# Table of mean nearest-neighbour distance and surface energy for films that contain nitrogen

This table collects calculated mean nearest-neighbour distance and surface energy for 9 films that contain nitrogen, obtained with PET-MAD-S 1.6 in UPET.

| crystal | crystal structure | film | mean nearest-neighbour distance (Å) | surface energy (J/m²) |
|---|---|---|---|---|
| YSc2N3(10-10) | P-3m1 | 11.3 Å | 2.1387 | 3.1 |
| CuSi2N3(110) | Cmc2_1 | 9.5 Å | 1.7301 | 1.7 |
| ScAlN2(110) | P4/mmm | 8.7 Å | 2.0663 | 1.2 |
| Sc3AlN4(11-20) | R-3m | 6.2 Å | 1.9985 | 2.7 |
| ZrHfTiN3(010) | Imm2 | 9.0 Å | 2.1472 | 1.4 |
| Sc2InN3(100) | C2/m | 14.2 Å | 2.1981 | 2.5 |
| Sc2AlIn3N6(010) | C2/m | 9.5 Å | 2.1053 | 2.0 |
| ZrTiNbN3(010) | Imm2 | 6.6 Å | 2.1279 | 1.2 |
| HfN(001) | rock salt | 9.1 Å | 2.1901 | 1.4 |

Of all entries, Sc2InN3(100) has the largest mean nearest-neighbour distance (2.1981 Å) and CuSi2N3(110) the smallest mean nearest-neighbour distance (1.7301 Å). Sorting by the mean nearest-neighbour distance gives no clear order in the surface energy. Although YSc2N3(10-10) and ZrHfTiN3(010) are close in mean nearest-neighbour distance (2.1387 Å against 2.1472 Å), their surface energies are 3.1 J/m² and 1.4 J/m².